Listed below are the density and mean nearest-neighbour distance of 9 crystals that contain bismuth, as calculated with PBEsol in Quantum ESPRESSO. The mean atomic mass is taken from the formula of each crystal rather than from the calculations.

```
crystal     structure  density (g/cm³)  mean atomic mass (u)  mean nearest-neighbour distance (Å)
PbBi5           P-62m            11.51                208.68                               3.4607
KBi2         I4_1/amd             7.23                152.35                               3.4464
BiSb        CsCl type             9.73                165.37                               3.3217
SrCaBi         I4/mmm             5.35                112.23                               3.2520
Sn3Bi2          Pn-3m             6.87                154.82                               3.1199
PtBi2            Pa-3            13.37                204.35                               2.7796
LiHf2BiO6          R3             8.71                 66.89                               2.0778
LaScAlBiO6         R3             7.14                 51.58                               2.0253
LaScTiBiO6         Pm             6.36                 53.67                               1.9951
```

The mean nearest-neighbour distance is largest for PbBi5 (3.4607 Å) and smallest for LaScTiBiO6 (1.9951 Å). In most cases, the crystal with the higher mean atomic mass also has the larger mean nearest-neighbour distance. An exception: PtBi2 has a mean atomic mass of 204.35 u and KBi2 one of 152.35 u, so the mean atomic mass of PtBi2 is higher. Even so, the mean nearest-neighbour distance of PtBi2 (2.7796 Å) is smaller than that of KBi2 (3.4464 Å).